# Computed transverse speed of sound, Poisson's ratio and elastic constant C13, crystals of four elements

Below are 12 crystals of four elements with their transverse speed of sound, Poisson's ratio and elastic constant C13, all calculated with MACE-MPA-0+D3(BJ) using MACE 0.3.16. Calculations of this kind do not show whether all of these crystals can be made, and some exist only on paper.

| crystal | transverse speed of sound (km/s) | Poisson's ratio | C13 (GPa) |
|---|---|---|---|
| Cs2ScCoBr6 (P-3m1) | 1.3 | 0.278 | 6.72 |
| Li4GaIn3Se8 (R3m) | 1.7 | 0.337 | 21.05 |
| Cs2HgS2O6 (R-3m) | 1.2 | 0.409 | 21.92 |
| Cs2ZnS2O6 (R-3m) | 2.0 | 0.337 | 24.86 |
| Zn3Hg3Te5S (P3m1) | 1.4 | 0.371 | 29.98 |
| Sr3Si6N2O12 (P-3) | 3.3 | 0.269 | 31.58 |
| Al4SbAsP2 (R3m) | 3.2 | 0.324 | 55.84 |
| Sr2InSbO6 (P4/mmm) | 3.3 | 0.274 | 56.70 |
| LaIn2SbO6 (P-3m1) | 2.7 | 0.330 | 92.69 |
| Sr2ZrHfO6 (P4/m) | 3.8 | 0.243 | 95.88 |
| Li2NbVO6 (R-3) | 4.6 | 0.247 | 97.51 |
| GdAl2GaO6 (R3) | 3.7 | 0.302 | 100.90 |

At 4.6 km/s, the transverse speed of sound of Li2NbVO6 is the highest. At 1.2 km/s, that of Cs2HgS2O6 is the lowest. Where the transverse speed of sound is higher, the elastic constant C13 tends to be higher as well. An exception: Sr3Si6N2O12 has a higher transverse speed of sound than LaIn2SbO6 (3.3 km/s against 2.7 km/s), and still its elastic constant C13 of 31.58 GPa is lower than that of LaIn2SbO6, 92.69 GPa.